The table lists the maximum gap near the Fermi level and maximum shift of a host atom of 14 point defects in crystals that contain zirconium, which we calculate with PBE in VASP.

| crystal | crystal structure | defect | max. gap near the Fermi level (eV) | max. shift of a host atom (Å) |
|---|---|---|---|---|
| ZrHf3O8 | P-42m | Hf interstitial, cell of 25 atoms | 2.3 | 2.517 |
| ZrHfO4 | P2_1/m | Hf interstitial, cell of 25 atoms | 2.2 | 2.506 |
| Zr3HfO8 | I-42m | O interstitial, cell of 25 atoms | 4.0 | 0.907 |
| ZrHf2MoO8 | Amm2 | O vacancy (site 4 of 6), cell of 23 atoms | 1.4 | 0.873 |
| ZrHfGe2O8 | I-4 | O interstitial, cell of 25 atoms | 3.9 | 0.607 |
| ZrHfSi2O8 | I-4m2 | Hf-on-Si antisite (site 1 of 2), cell of 36 atoms | 4.7 | 0.255 |
| ZrHfTi2O8 | I-4 | O vacancy (site 1 of 2), cell of 23 atoms | 2.4 | 0.236 |
| ZrTi2Pb3O9 | Pmm2 | O vacancy (site 4 of 6), cell of 29 atoms | 1.0 | 0.225 |
| Zr2HfGeS8 | P-42m | Zr vacancy, cell of 23 atoms | 1.0 | 0.208 |
| ZrO2 | P4_2/nmc | Zr interstitial, cell of 25 atoms | 2.1 | 0.202 |
| SrZrNb2O8 | C2 | Zr-on-Nb antisite (site 1 of 2), cell of 24 atoms | 3.1 | 0.153 |
| BaZrO3 | P4/mmm | O vacancy (site 2 of 2), +1.5% biaxial strain in the (001) plane, cell of 29 atoms | 2.7 | 0.119 |
| Ba2ZrHfO6 | P4/mmm | Ba vacancy, cell of 29 atoms | 3.4 | 0.111 |
| Ba2ZrSnO6 | Fm-3m | Ba vacancy, cell of 39 atoms | 3.7 | 0.095 |

We find no clear link between maximum gap near the Fermi level and maximum shift of a host atom here.